### The volume per atom and density of crystals of space group Fmmm

For 12 crystals of space group Fmmm we have calculated the volume per atom and density with PET-OMat-S, using UPET, and the results are collected in the following table.

```
crystal   volume per atom (Å³)  density (g/cm³)
WMo6                      15.8           11.371
MnFe4                     11.3            8.191
NbFeB                     11.5            7.678
GaTlTeSe                  30.3            6.582
InTlAsI                   33.5            6.463
InTlAsBr                  30.9            6.373
Cd3FeO4                   15.7            6.061
Ta2NbAl9                  16.0            6.030
InTlAsCl                  29.6            6.024
SiSn                      29.3            4.166
Al7Ni                     15.2            3.377
Al                        18.6            2.403
```

The density spans a range from 2.403 g/cm³ for Al up to 11.371 g/cm³ for WMo6. The volume per atom and the density do not appear to be related in any clear way for these crystals. Throughout, density is taken as the mean atomic mass over the volume per atom. In units of u and Å³, this ratio times 1.6605 is the density in g/cm³.